**Table of maximum zone-centre phonon frequency without LO shift, lattice parameter a and formation energy for a set of crystals of the Cu3Au type**

For this screening we calculated the maximum zone-centre phonon frequency without LO shift, lattice parameter a and formation energy of 10 crystals of the Cu3Au type using PET-OMat-S as implemented in UPET, and the results are collected in the table.

```
crystal  max. phonon at Γ, no LO shift (cm⁻¹)  a (Å)  formation energy (eV/atom)
CoAg3                                   176.8  4.033                      0.3463
NiW3                                    222.8  3.904                      0.1839
FeAu3                                   146.5  4.069                      0.1596
AlMo3                                   328.1  3.956                      0.0582
InNi3                                   245.6  3.732                     -0.0495
TaZn3                                   212.0  3.927                     -0.0710
TiZn3                                   250.6  3.919                     -0.2083
FePt3                                   180.1  3.907                     -0.2135
InPt3                                   175.0  4.048                     -0.3703
Pt3Sn                                   166.5  4.059                     -0.3793
```

Sorting the table by lattice parameter a shows that the maximum zone-centre phonon frequency without LO shift mostly goes the other way, so a larger lattice parameter a tends to go with a lower maximum zone-centre phonon frequency without LO shift. An exception to this trend shows up with AlMo3 and NiW3. Although AlMo3 has the larger lattice parameter a of the two (3.956 Å against 3.904 Å), its maximum zone-centre phonon frequency without LO shift is higher, at 328.1 cm⁻¹ against 222.8 cm⁻¹. Among these crystals, AlMo3 has the highest maximum zone-centre phonon frequency without LO shift, at 328.1 cm⁻¹, while FeAu3 has the lowest maximum zone-centre phonon frequency without LO shift, at 146.5 cm⁻¹.